The table that follows gathers 16 aluminium vacancies in crystals that contain oxygen together with their maximum gap near the Fermi level, defect formation energy and maximum atomic spin moment. The values are not measured but calculated, with r2SCAN as implemented in the unnamed plane-wave code.

```
crystal,crystal structure,defect,max. gap near the Fermi level (eV),defect formation energy (eV),max. spin moment of an atom (μB)
YAlO3,Pnma,"Al vacancy, cell of 39 atoms",5.84,13.19,0.46
ScAlO3,R3c,"Al vacancy, cell of 39 atoms",4.25,12.91,0.51
Mg2Al3GaO8,R-3m,"Al vacancy, cell of 27 atoms",4.05,12.58,0.49
AlGaO3,R3c,"Al vacancy, cell of 39 atoms",3.93,12.98,0.53
Sc2AlInO6,R3,"Al vacancy, cell of 39 atoms",3.79,13.16,0.54
Na3LiAl4O8,C2,"Al vacancy (site 1 of 3), cell of 31 atoms",3.65,12.98,0.61
ScAl2InO6,R3,"Al vacancy (site 2 of 2), cell of 39 atoms",3.47,12.99,0.51
TaAlO4,Pbcn,"Al vacancy, cell of 47 atoms",3.47,13.20,0.43
AlGa3O6,R3,"Al vacancy, cell of 39 atoms",3.39,12.99,0.53
Al3GaO6,Cm,"Al vacancy (site 2 of 3), cell of 29 atoms",3.36,12.73,0.74
Al2GaInO6,R3,"Al vacancy (site 2 of 2), cell of 39 atoms",2.98,12.67,0.50
TaNbAl2O8,Pnc2,"Al vacancy (site 2 of 2), cell of 47 atoms",2.62,12.83,0.69
MgAlInO4,R3m,"Al vacancy, cell of 27 atoms",2.46,12.38,0.66
ScAlBi2O6,R3,"Al vacancy, cell of 39 atoms",2.38,11.23,0.05
ZnAlInO4,R3m,"Al vacancy, cell of 48 atoms",2.23,11.70,0.43
Na7Al3O8,P-1,"Al vacancy (site 1 of 3), cell of 35 atoms",1.95,12.33,0.85
```

A higher defect formation energy goes, in most cases, with a larger maximum gap near the Fermi level. Consider the Al vacancy in AlGa3O6 and the Al vacancy in Mg2Al3GaO8. The defect formation energy is 12.99 eV for the Al vacancy in AlGa3O6 and 12.58 eV for the Al vacancy in Mg2Al3GaO8, so the Al vacancy in AlGa3O6 has the higher defect formation energy. Its maximum gap near the Fermi level, however, is smaller: 3.39 eV, as against 4.05 eV. With a defect formation energy of 13.19 eV, the Al vacancy in YAlO3 is very close to the Al vacancy in TaAlO4 at 13.20 eV. The maximum gap near the Fermi level, on the other hand, is 5.84 eV for the Al vacancy in YAlO3 and 3.47 eV for the Al vacancy in TaAlO4. The highest defect formation energy in the table belongs to the Al vacancy in TaAlO4 and the lowest to the Al vacancy in ScAlBi2O6. All defect energies refer to neutral defects, with atoms exchanged with the pure elements.